Density of states near the Fermi level and distance to the site's neighbours of point defects in crystals that contain nitrogen

For 9 point defects in crystals that contain nitrogen, the density of states near the Fermi level and distance to the site's neighbours were calculated with PBE using VASP 6.6.1, and the results are collected in the table below.

| crystal | crystal structure | defect | DOS within 0.4 eV of the Fermi level (states/eV per atom) | mean distance to neighbours (Å) |
|---|---|---|---|---|
| Ta2Nb2CN3 | P3m1 | 25% Bi | 0.425 | 2.774 |
| HfTiBN | R3m | Pb-doped, cell of 28 atoms | 0.346 | 2.480 |
| WMo3N4 | P-3m1 | Sb-doped, cell of 32 atoms | 0.406 | 2.410 |
| NbN | NiAs type | 12.5% P | 0.276 | 2.356 |
| Nb2W3C2N3 | P-6m2 | P-doped, cell of 40 atoms | 0.289 | 2.345 |
| Zr3HfN4 | P-6m2 | B-doped, cell of 32 atoms | 0.277 | 2.317 |
| ZrTaCN | R3m | 25% Nb, +4.5% biaxial strain in the (0001) plane | 0.345 | 2.307 |
| ZrHfNbN3 | Imm2 | C-doped, cell of 30 atoms | 0.359 | 2.249 |
| Ti12AlIn3N4 | Im-3m | 25% C | 0.954 | 2.109 |

The density of states near the Fermi level and the distance to the site's neighbours do not appear to be related in any clear way for these crystals. The mean distance to the site's neighbours is 2.475 Å among the 3 crystals that contain carbon and 2.320 Å among the remainder.